For this exercise, 13 crystals that contain sulfur were calculated with PBEsol in CP2K, and the table gives their band gaps. The structures were not relaxed with the same method: that step was done earlier with PBE. The mean atomic mass is not a result of the calculations. It follows directly from the chemical formula.

\begin{tabular}{lrrr}
\hline
crystal & structure & mean atomic mass (u) & band gap (eV) \\
\hline
CdHgTeS & P3m1 & 118.16 & 0.000 \\
Mg3Hg3Se5S & Cm & 91.80 & 0.166 \\
Ag2As2Te3S3 & Cm & 84.46 & 0.000 \\
HfS2 & fluorite & 80.87 & 0.000 \\
TiTaS2 & Imm2 & 73.23 & 0.000 \\
HfSnS4 & Pc & 70.91 & 0.323 \\
TaNbS5 & Imma & 62.02 & 0.000 \\
KNbS3 & R3m & 45.64 & 0.463 \\
ZrTiS4 & P-4m2 & 44.56 & 0.192 \\
ScCr2CuS4 & P4/mmm & 42.59 & 0.000 \\
Mo2TeSO12 & I4mm & 33.97 & 0.933 \\
Li2NbPS6 & R3 & 33.01 & 0.904 \\
Al2S3 & R-3 & 30.03 & 2.164 \\
\hline
\end{tabular}

Here the band gap and the mean atomic mass tend to move in opposite directions. Not every pair follows this. Although HfSnS4 has a larger band gap than ScCr2CuS4 (0.323 eV against 0.000 eV), its mean atomic mass is higher (70.91 u against 42.59 u). Comparing Mg3Hg3Se5S with TaNbS5 gives a further exception. With a band gap of 0.166 eV, Mg3Hg3Se5S lies above TaNbS5 at 0.000 eV, so Mg3Hg3Se5S has the larger band gap. Even so, its mean atomic mass of 91.80 u is higher than the 62.02 u found for TaNbS5.

With PBEsol, calculated band gaps usually fall below the measured values. Whether all of these crystals can be made is not something such calculations reveal. Some have only been studied on paper.